### Calculated shear modulus, mean nearest-neighbour distance and bulk modulus of crystals of space group Imm2 that contain phosphorus

The table below listed the shear modulus, mean nearest-neighbour distance and bulk modulus of 14 crystals of space group Imm2 that contain phosphorus, all calculated with MACE-MPA-0 in MACE 0.3.16.

| crystal | shear modulus (GPa) | mean nearest-neighbour distance (Å) | bulk modulus (GPa) |
|---|---|---|---|
| B3P2N | 100 | 1.751 | 182 |
| B3SbP2 | 63 | 2.029 | 140 |
| GaB2P3 | 55 | 2.038 | 102 |
| Ga2B3P5 | 54 | 2.064 | 102 |
| InB2P3 | 45 | 2.094 | 101 |
| Ga5P3N2 | 42 | 2.129 | 80 |
| Ga5SbP4 | 39 | 2.409 | 72 |
| Al3SbP2 | 38 | 2.423 | 80 |
| Ga3SbP2 | 38 | 2.428 | 68 |
| Al3SbAsP | 34 | 2.469 | 74 |
| Ga8As2PN5 | 31 | 2.077 | 74 |
| Al3BiAsP | 26 | 2.483 | 66 |
| Ga3BiAsP | 26 | 2.496 | 56 |
| In3BiAsP | 16 | 2.697 | 49 |

The mean nearest-neighbour distance was largest for In3BiAsP and smallest for B3P2N, with values of 2.697 Å and 1.751 Å. On the whole, the mean nearest-neighbour distance was smaller where the bulk modulus was higher. This did not hold for Ga5P3N2 and Ga8As2PN5. Although the bulk modulus was higher for Ga5P3N2 (80 GPa) than for Ga8As2PN5 (74 GPa), the mean nearest-neighbour distance of Ga5P3N2 (2.129 Å) was larger than that of Ga8As2PN5 (2.077 Å).